Calculated values: volume per atom, Debye temperature and elastic constant C13 of crystals of three elements

We calculated the volume per atom, Debye temperature and elastic constant C13 of 8 crystals of three elements with SevenNet-0 in SevenNet. The table collects the results.

```
crystal           volume per atom (Å³)  elastic Debye temperature (K)  C13 (GPa)
La4BiSb (I4mm)                    33.7                            148       42.9
ScAlO3 (R3m)                      10.6                            735      132.7
Hf2AlN (R-3m)                     15.9                            295      122.7
Zr3Nb2N5 (R-3m)                   11.8                            496      247.1
Co3NiCu (R3m)                     11.1                            371      148.4
Ta2NbN3 (P-6)                     11.6                            380      237.1
RuWO4 (I4_1md)                    11.5                            393      205.7
Co3Sn2Te2 (R-3m)                  18.7                            270       96.4
```

As a tendency, a higher elastic constant C13 is found together with a higher Debye temperature. ScAlO3 runs against this tendency: its Debye temperature is higher than that of Ta2NbN3 (735 K vs. 380 K), but its elastic constant C13 is lower (132.7 GPa vs. 237.1 GPa). Among these crystals, Zr3Nb2N5 has the highest elastic constant C13, at 247.1 GPa, and La4BiSb the lowest elastic constant C13, at 42.9 GPa.